**How crystals of space group F-43m that contain nitrogen compare in band gaps**

For 9 crystals of space group F-43m that contain nitrogen, we calculated the band gaps with HSE06@PBE, using GPAW, and gathered the results in the table. The crystal structures were relaxed beforehand with PBEsol, a different method from the one used for these values. The average atomic mass comes from the chemical formula rather than from the calculations.

```
crystal	band gap (eV)	mean atomic mass (u)
Hf5GeN8	1.84	77
HfSn5N8	1.88	63
GeSn5N8	1.46	56
SiGe5N8	3.17	36
Si5PbN8	3.61	33
GaAlN2	4.07	31
HfSi5N8	4.54	31
ZrSi5N8	4.49	25
Si5GeN8	4.84	23
```

Crystals with a larger band gap tend to have a lower mean atomic mass, though not in every case. Compare Hf5GeN8 with GeSn5N8. Hf5GeN8 has a larger band gap, 1.84 eV against 1.46 eV, and still its mean atomic mass, at 77 u, is higher than that of GeSn5N8, at 56 u. Split the table in two. The 5 crystals that contain silicon average 4.13 eV in band gap, the others 2.31 eV. No crystal in the table exceeds the band gap of Si5GeN8, at 4.84 eV, and none falls below that of GeSn5N8, at 1.46 eV.